I used MACE 0.3.16 with MACE-MPA-0 to calculate the transverse speed of sound, elastic constant C33 and formation energy for 7 crystals of space group P4/mmm. The table gives the values I obtained.

| crystal | transverse speed of sound (km/s) | C33 (GPa) | formation energy (eV/atom) |
|---|---|---|---|
| Mg2ZnGeO4 | 3.2 | 173.0 | −1.869 |
| TaCo2Ag | 2.6 | 279.7 | 0.141 |
| RbYHf2O6 | 3.4 | 359.3 | −3.305 |
| MgNbC2 | 4.5 | 416.3 | 0.113 |
| Ca2TaAlO6 | 4.3 | 286.0 | −3.151 |
| Ba2TaOsO6 | 2.8 | 256.6 | −2.467 |
| Y2PN | 3.9 | 235.3 | −1.333 |

Of all the crystals in the table, TaCo2Ag has the highest formation energy (0.141 eV/atom) and RbYHf2O6 the lowest (−3.305 eV/atom). I could not find any clear relation between the formation energy and the transverse speed of sound in this table. For the 4 crystals that contain oxygen, I got a mean formation energy of −2.698 eV/atom, compared with −0.360 eV/atom for all other crystals in the table.